Calculated formation energy and volume per atom of crystals that contain lanthanum

The formation energy and volume per atom of 10 crystals that contain lanthanum in this table come from rev-vdW-DF2 calculations in VASP 6.6.1.

```
crystal            formation energy (eV/atom)  volume per atom (Å³)
LaGe2SbTe5 (P3m1)                     −0.4680                31.498
La2GeCl2 (R-3m)                       −1.8136                30.352
La2AlAuSe5 (P3m1)                     −1.1197                27.524
LaAl3Hg (I4mm)                        −0.4284                21.790
LaAgNCl (R3m)                         −1.0814                20.300
LaTaPb2O6 (Pmm2)                      −2.4160                17.346
LaNi2As2 (I4/mmm)                     −0.8546                17.244
LaCoSO2 (Pmm2)                        −1.9702                14.845
LaScO3 (P2/m)                         −3.5805                14.041
La2AlFeO6 (Pmmm)                      −3.0902                11.021
```

Where the formation energy is higher, the volume per atom is usually larger too. LaNi2As2 does not fit this trend. Its formation energy is higher than that of La2GeCl2 (−0.8546 eV/atom against −1.8136 eV/atom), yet its volume per atom is smaller (17.244 Å³ against 30.352 Å³).